The table lists the lattice parameter c and volume per atom of 6 crystals of space group Pca2_1, calculated with MACE-MPA-0+D3(BJ) in MACE.

```
crystal,c (Å),volume per atom (Å³)
HfO2,5.059,11.064
HfSe2,6.283,22.005
HfS2,6.006,19.059
ZrS2,6.034,19.383
ZrO2,5.145,11.618
NaGeNO,5.053,12.989
```

Compared pair by pair, the crystal whose volume per atom is larger usually has the larger lattice parameter c too. The tendency does not hold for NaGeNO and HfO2. Although NaGeNO has a larger volume per atom (12.989 Å³ against 11.064 Å³), its lattice parameter c of 5.053 Å is smaller than the 5.059 Å of HfO2. The lattice parameter c is largest for HfSe2, at 6.283 Å, and smallest for NaGeNO, at 5.053 Å.